We ran SCAN calculations in VASP 6.6.1 for 9 crystals of space group Cm that contain phosphorus, and the table shows the resulting band gaps. Before these calculations, the crystal structures had been relaxed with r2SCAN. No calculation was needed for the mean atomic mass, because it is set by the formula of each crystal.

| crystal | mean atomic mass (u) | band gap (eV) |
|---|---|---|
| Au4AsP5 | 101.8 | 0.000 |
| TaNbAsP | 94.9 | 0.000 |
| WMoSb2P2 | 97.5 | 0.000 |
| Al2Ga4SbAs3P2 | 61.8 | 0.687 |
| Al2PN | 24.7 | 0.969 |
| AlIn2AsP2 | 65.6 | 1.274 |
| AlIn3P4 | 61.9 | 1.550 |
| Al3Ga2In3P8 | 50.8 | 1.693 |
| Al6AsP5 | 32.6 | 1.858 |

Looking at band gap and mean atomic mass side by side, most crystals with a larger band gap show a lower mean atomic mass. The trend does not hold for AlIn2AsP2 and Al2Ga4SbAs3P2. AlIn2AsP2 has a larger band gap than Al2Ga4SbAs3P2 (1.274 eV and 0.687 eV). Its mean atomic mass of 65.6 u is still higher than the 61.8 u of Al2Ga4SbAs3P2. Averaged over the 6 crystals that contain aluminium, the band gap is 1.339 eV. For the remaining crystals it is 0.000 eV.

These calculations cover properties, not whether a crystal can be made, and some of the crystals listed are purely hypothetical.